Computed effective hole mass and effective electron mass, crystals of three elements

Calculations with PBEsol in FLEUR MaX-R8.1 gave the effective hole mass and effective electron mass shown below for 17 crystals of three elements. Structures: relaxed in advance with PBE, not with the method used for these values. No calculation is needed for the mean atomic mass, which follows from the formula.

| crystal | structure | hole mass (mₑ) | mean atomic mass (u) | electron mass (mₑ) |
|---|---|---|---|---|
| Pb2SeS | Pmm2 | 0.121 | 131 | 0.12 |
| Pb3SeS2 | I4/mmm | 0.135 | 127 | 0.14 |
| GeSnO4 | Cmmm | 1.383 | 43 | 0.16 |
| Sr4Sb2O | I4/mmm | 0.261 | 87 | 0.22 |
| ZrSiC2 | P6_3mc | 0.212 | 36 | 0.22 |
| GaAlN2 | P-4m2 | 0.498 | 31 | 0.24 |
| MgIn2O4 | spinel | 1.433 | 45 | 0.24 |
| YGa2N3 | P-3m1 | 0.680 | 45 | 0.28 |
| Al4SbP3 | Amm2 | 0.258 | 40 | 0.30 |
| Sc2AlN3 | P-3m1 | 0.426 | 26 | 0.30 |
| Zn3CdF8 | Pm-3m | 2.331 | 38 | 0.37 |
| MgSiO3 | R3c | 1.772 | 20 | 0.42 |
| Li7AgO4 | P-43m | 1.681 | 18 | 0.53 |
| CaPbF4 | R-3m | 5.188 | 54 | 0.59 |
| Ca2PbF6 | P-3m1 | 4.878 | 45 | 0.73 |
| ZrCoAs | half-Heusler | 1.214 | 75 | 2.40 |
| ZrCoP | half-Heusler | 1.223 | 60 | 2.55 |

Most crystals with a larger effective electron mass also show a larger effective hole mass. Al4SbP3 departs from the tendency relative to GeSnO4: a larger effective electron mass (0.30 mₑ against 0.16 mₑ) with a smaller effective hole mass (0.258 mₑ against 1.383 mₑ).